We calculated the electron affinity and band gap of 13 films that contain sulfur using LAK as implemented in VASP 6.6.1, and the results are collected in the following table. The crystal structures used in these calculations had previously been relaxed at the r2SCAN level.

| crystal | crystal structure | film | electron affinity (eV) | band gap (eV) |
|---|---|---|---|---|
| HgS(110) | zinc blende | 16.6 Å | 5.16 | 0.7 |
| SnSeS(110) | Imma | 5.3 Å | 4.51 | 1.5 |
| Cd2SeS(100) | Pmn2_1 | 8.4 Å | 4.11 | 2.1 |
| HgPbS2(11-20) | R3m | 8.2 Å | 3.59 | 1.8 |
| Ag3PS4(100) | Pmn2_1 | 3.8 Å | 3.40 | 2.1 |
| ZnS(110) | zinc blende | 7.7 Å | 3.18 | 3.3 |
| KBiS2(11-20) | R-3m | 10.2 Å | 2.95 | 1.6 |
| Zn2BeTeS2(010) | Imm2 | 7.8 Å | 2.92 | 2.1 |
| PbSO3(010) | P2_1/m | 5.4 Å | 2.72 | 3.7 |
| PbS(001) | rock salt | 11.8 Å | 2.58 | 2.1 |
| Li2S(11-20) | P6_3/mmc | 3.9 Å | 1.69 | 3.3 |
| BaCSNCl(010) | P2_1/m | 7.0 Å | 1.29 | 4.4 |
| Na2S(111) | antifluorite | 15.1 Å | 1.27 | 3.0 |

The electron affinity tends to decrease as the band gap increases, so that crystals whose band gap is larger mostly show a smaller electron affinity. For ZnS(110) and PbS(001) the tendency does not hold. With 3.3 eV, the band gap of ZnS(110) is larger than the 2.1 eV of PbS(001), yet its electron affinity, 3.18 eV, is larger than 2.58 eV. Of all entries, BaCSNCl(010) shows the largest band gap, 4.4 eV, and HgS(110) the smallest, 0.7 eV.